**How single layers compare in ionisation energy, band gap and electron affinity**

Each of the 11 single layers in this table comes with its ionisation energy, band gap and electron affinity, as calculated with PBEsol+D3 in GPAW 26.7.0. The crystal structures were relaxed beforehand with PBEsol, a different method from the one used for these values.

| crystal | ionisation energy (eV) | band gap (eV) | electron affinity (eV) |
|---|---|---|---|
| CaMg2Cl6 | 8.42 | 5.5 | 2.9 |
| CaMg2Br6 | 7.54 | 4.7 | 2.8 |
| As2O3 | 6.08 | 4.1 | 1.9 |
| CaMg2I6 | 6.49 | 3.8 | 2.7 |
| As2S3 | 5.78 | 1.9 | 3.8 |
| SiP | 5.60 | 1.8 | 3.8 |
| GeP | 5.49 | 1.7 | 3.8 |
| Al4Te2SeS | 5.63 | 1.6 | 4.0 |
| As2Se3 | 5.20 | 1.4 | 3.8 |
| As2Te3 | 4.47 | 0.8 | 3.7 |
| InSbTe2Se | 5.29 | 0.6 | 4.7 |

InSbTe2Se has the largest electron affinity in the table, at 4.7 eV, and As2O3 the smallest, at 1.9 eV. Crystals with a larger band gap tend to have a smaller electron affinity, though not in every case. As2S3 and As2Te3 go against this trend. As2S3 has the larger band gap (1.9 eV against 0.8 eV), yet its electron affinity is larger, at 3.8 eV against 3.7 eV. Among the 3 crystals that contain selenium, the mean electron affinity is 4.2 eV. The remaining crystals average 3.2 eV.